This page collects calculated band gaps for 12 crystals of space group P3m1. The calculations used LDA in CP2K. The crystal structures were relaxed beforehand with PBE. The mean atomic mass follows directly from each formula.

<table>
<tr><th>crystal</th><th>mean atomic mass (u)</th><th>band gap (eV)</th></tr>
<tr><td>GaCuS2</td><td>49.3</td><td>0.00</td></tr>
<tr><td>Si2Ge3Sn</td><td>65.5</td><td>0.00</td></tr>
<tr><td>Al3NiAg</td><td>49.5</td><td>0.00</td></tr>
<tr><td>In2CO</td><td>64.4</td><td>0.00</td></tr>
<tr><td>KNaGe7</td><td>63.4</td><td>0.00</td></tr>
<tr><td>AlIn2AsP2</td><td>65.6</td><td>0.25</td></tr>
<tr><td>Cd2SeS</td><td>84.0</td><td>0.34</td></tr>
<tr><td>Mg2ZnTe2S</td><td>66.9</td><td>0.35</td></tr>
<tr><td>VGaC2</td><td>36.2</td><td>0.38</td></tr>
<tr><td>Ga3InN4</td><td>47.5</td><td>0.41</td></tr>
<tr><td>MgCdSe2</td><td>73.7</td><td>0.99</td></tr>
<tr><td>Al4InBN6</td><td>26.5</td><td>1.33</td></tr>
</table>

We see no clear pattern between band gap and mean atomic mass in this set.

With LDA, calculated band gaps usually come out below the measured values. These results say nothing about whether each crystal can actually be made. Some are known only from calculations.